The values below were calculated, not measured. They cover change in volume per atom, substitution energy and maximum gap near the Fermi level for 8 point defects in crystals that contain germanium and were obtained with PBE in the unnamed code.

| crystal | crystal structure | defect | change in volume (%) | substitution energy (eV) | max. gap near the Fermi level (eV) |
|---|---|---|---|---|---|
| Li2GeO3 | Cmc2_1 | Si-doped, cell of 36 atoms | -1.4 | -3.3 | 3.72 |
| ZrHfGe2O8 | I-4 | Al-doped, cell of 24 atoms | -0.2 | -1.3 | 3.88 |
| MgGeP2 | Pna2_1 | Ga-doped, cell of 32 atoms | 0.1 | 0.3 | 1.33 |
| Si4Ge5Sn | I-4m2 | Al-doped, cell of 30 atoms | 0.7 | 0.1 | 0.22 |
| HfGe5N8 | Pm | C-doped, cell of 28 atoms | 1.2 | 2.3 | 0.64 |
| Si2GeN4 | Cc | V-doped, cell of 28 atoms | 2.1 | 1.4 | 1.40 |
| MgGeO3 | R-3 | Ag-doped, cell of 40 atoms | 2.2 | 6.7 | 2.08 |
| Si3Ge3N8 | P-6 | S-doped, cell of 42 atoms | 3.3 | 3.9 | 2.05 |

In most pairs of crystals, the one with the higher substitution energy also had the larger change in volume per atom. Ga-doped MgGeP2 and Al-doped Si4Ge5Sn did not fit the tendency. Ga-doped MgGeP2 had the higher substitution energy, 0.3 eV against 0.1 eV, and still the smaller change in volume per atom, 0.1 % against 0.7 %. At the top of the range in change in volume per atom stood S-doped Si3Ge3N8 with 3.3 %, and at the bottom Si-doped Li2GeO3 with -1.4 %. All defects were treated as neutral, with energies referred to atoms exchanged with the pure elements.